## Calculated mean nearest-neighbour distance, lattice parameter c and density of states near the Fermi level for crystals with the hcp structure

Below are mean nearest-neighbour distance, lattice parameter c and density of states near the Fermi level for 10 crystals with the hcp structure. They come from calculations with r2SCAN, carried out in GPAW.

```
crystal  mean nearest-neighbour distance (Å)  c (Å)  DOS within 0.2 eV of the Fermi level (states/eV per atom)
Sc                                     3.235   5.20                                                       1.94
Ni                                     2.452   4.06                                                       1.59
Nb                                     2.859   5.24                                                       1.32
Mo                                     2.741   4.92                                                       1.19
W                                      2.758   4.97                                                       0.86
Hf                                     3.130   5.05                                                       0.66
In                                     3.305   5.35                                                       0.44
Ge                                     2.920   5.03                                                       0.41
Al                                     2.812   4.68                                                       0.39
Cd                                     2.965   5.72                                                       0.20
```

Knowing the lattice parameter c of a crystal here says little about its density of states near the Fermi level. Sc has the highest density of states near the Fermi level here, at 1.94 states/eV per atom, and Cd the lowest, at 0.20 states/eV per atom.